Crystals of space group P-4m2 that contain tellurium: maximum zone-centre phonon frequency without LO shift, volume per atom, lattice parameter c and minimum optical phonon frequency

The table lists the maximum zone-centre phonon frequency without LO shift, volume per atom, lattice parameter c and minimum optical phonon frequency of 7 crystals of space group P-4m2 that contain tellurium, calculated with rev-vdW-DF2 in CP2K 2026.2.

```
crystal  max. phonon at Γ, no LO shift (cm⁻¹)  volume per atom (Å³)  c (Å)  min. optical phonon at Γ (cm⁻¹)
AgInTe2                                 166.3                 34.94   6.61                             26.4
LiInTe2                                 338.8                 33.33   6.50                             41.3
ZnCdTe2                                 147.2                 32.71   6.43                            -61.0
Cd2TeSe                                 163.4                 32.81   6.38                             39.7
InCuTe2                                 170.7                 31.37   6.28                             40.0
Zn2TeSe                                 196.1                 26.43   5.92                           -129.3
Zn2TeS                                  258.1                 24.57   5.79                           -109.1
```

Crystals with a larger lattice parameter c tend to have a larger volume per atom. ZnCdTe2 and Cd2TeSe run against this tendency: ZnCdTe2 has the larger lattice parameter c (6.43 Å against 6.38 Å), yet its volume per atom is smaller (32.71 Å³ against 32.81 Å³). AgInTe2 shows the largest lattice parameter c, 6.61 Å, while Zn2TeS shows the smallest lattice parameter c, 5.79 Å. The 3 crystals that contain zinc have a mean lattice parameter c of 6.05 Å, the others one of 6.44 Å. A negative frequency in the phonon table stands for an imaginary mode and shows that the structure cannot be regarded as stable in this form.